The following table holds the defect formation energy and gap between filled and empty levels of 10 oxygen interstitials. All values come from calculations with rVV10 in the unnamed code.

```
crystal	crystal structure	defect	defect formation energy (eV)	gap between filled and empty levels (eV)
SnO	Pmn2_1	O interstitial, +2.4% biaxial strain in the (010) plane, cell of 33 atoms	1.706	1.2
W4Te7Se	Cm	O interstitial, cell of 25 atoms	-1.322	0.7
BN	R3m	O interstitial, cell of 51 atoms	1.570	3.1
GeBiSbTe4	R-3m	O interstitial, cell of 43 atoms	-0.915	0.5
GeBi3SbTe7	P3m1	O interstitial, cell of 37 atoms	-0.619	0.4
ScGe2SbTe5	P3m1	O interstitial, cell of 37 atoms	-2.145	0.5
Ge3As2P	C2/m	O interstitial, cell of 37 atoms	-2.072	0.3
C	P6_3/mmc	O interstitial, cell of 49 atoms	1.606	0.1
AlGa2Te3	C2/m	O interstitial, cell of 37 atoms	-3.415	0.9
WMoTeSe3	Cm	O interstitial, cell of 25 atoms	0.126	0.3
```

The largest value of the gap between filled and empty levels belongs to the O interstitial in BN (3.1 eV) and the smallest to the O interstitial in C (0.1 eV). We find no clear connection between the defect formation energy and the gap between filled and empty levels here. Each defect is neutral, and its energy takes the pure elements as the source and sink of the exchanged atoms.